### Density and maximum zone-centre phonon frequency without LO shift in a set of crystals that contain tin

In this example we look at 8 crystals that contain tin. For each of them the table gives the density and maximum zone-centre phonon frequency without LO shift, all calculated with PET-OMat-S using UPET.

| crystal | structure | density (g/cm³) | max. phonon at Γ, no LO shift (cm⁻¹) |
|---|---|---|---|
| ZrSi5SnC5 | Cm | 4.1 | 828 |
| GeSn3C2 | Imm2 | 6.2 | 535 |
| Ti2SnPbO6 | P4/mmm | 6.9 | 674 |
| TiRuSn | P6_3/mmc | 8.7 | 276 |
| Co7Sn4 | P-6m2 | 9.1 | 262 |
| Ni5AgSn2 | Amm2 | 9.6 | 242 |
| Ru4SiSn3 | R3 | 9.9 | 346 |
| NiAuSn2 | R3 | 10.0 | 225 |

Reading down the column, we find that the maximum zone-centre phonon frequency without LO shift is highest for ZrSi5SnC5, at 828 cm⁻¹, and lowest for NiAuSn2, at 225 cm⁻¹. In most cases, the crystal with the higher maximum zone-centre phonon frequency without LO shift of a pair is also the one whose density is lower, so one property tends to fall as the other rises. Not every pair follows the trend, however. Ru4SiSn3 has a higher maximum zone-centre phonon frequency without LO shift than Co7Sn4, with 346 cm⁻¹ compared with 262 cm⁻¹, but its density of 9.9 g/cm³ is higher than the 9.1 g/cm³ of Co7Sn4.